**Young's modulus and transverse speed of sound of crystals that contain niobium**

Table 1 gives calculated values of Young's modulus and transverse speed of sound for 15 crystals that contain niobium. The calculations used SevenNet-l3i5 and were run in SevenNet. The column of mean atomic masses is derived from the formulas, not from the calculations.

| crystal | mean atomic mass (u) | Young's modulus (GPa) | transverse speed of sound (km/s) |
|---|---|---|---|
| HfNbAlC (P-6m2) | 78 | 174 | 2.9 |
| ZrHfNb2O8 (C222) | 49 | 76 | 2.2 |
| ZrNb3C2N2 (P-3m1) | 53 | 368 | 4.3 |
| TaNbP2 (Pmma) | 84 | 110 | 2.1 |
| GdNbSe4 (C2/c) | 94 | 49 | 1.7 |
| Hf2NbO6 (P-3m1) | 61 | 257 | 3.2 |
| Sr3ZrNb2O9 (P-3m1) | 46 | 171 | 3.5 |
| NbAlO4 (P2/c) | 31 | 182 | 3.7 |
| NbSi7C8 (P3m1) | 24 | 261 | 5.3 |
| NbMnInCo (F-43m) | 80 | 74 | 1.7 |
| Nb2WCN2 (Pm) | 68 | 210 | 2.8 |
| YNbGe2O8 (I-4) | 38 | 174 | 3.4 |
| Y2TaNbO8 (C2) | 48 | 156 | 3.1 |
| HfNbNi2 (P4/mmm) | 97 | 79 | 1.6 |
| Ta2NbSi9C12 (P31m) | 35 | 237 | 4.2 |

Crystals with a higher mean atomic mass tend to have a lower transverse speed of sound. One exception concerns ZrNb3C2N2 and YNbGe2O8. Of the two, ZrNb3C2N2 has the higher mean atomic mass, at 53 u compared with 38 u. Its transverse speed of sound of 4.3 km/s is nevertheless higher than the 3.4 km/s found for YNbGe2O8. Another exception involves HfNbAlC and ZrHfNb2O8. Here HfNbAlC has a higher mean atomic mass, 78 u versus 49 u. Its transverse speed of sound of 2.9 km/s is still higher than the 2.2 km/s of ZrHfNb2O8. Of the crystals listed, NbSi7C8 has the highest transverse speed of sound, at 5.3 km/s. The lowest transverse speed of sound belongs to HfNbNi2, at 1.6 km/s.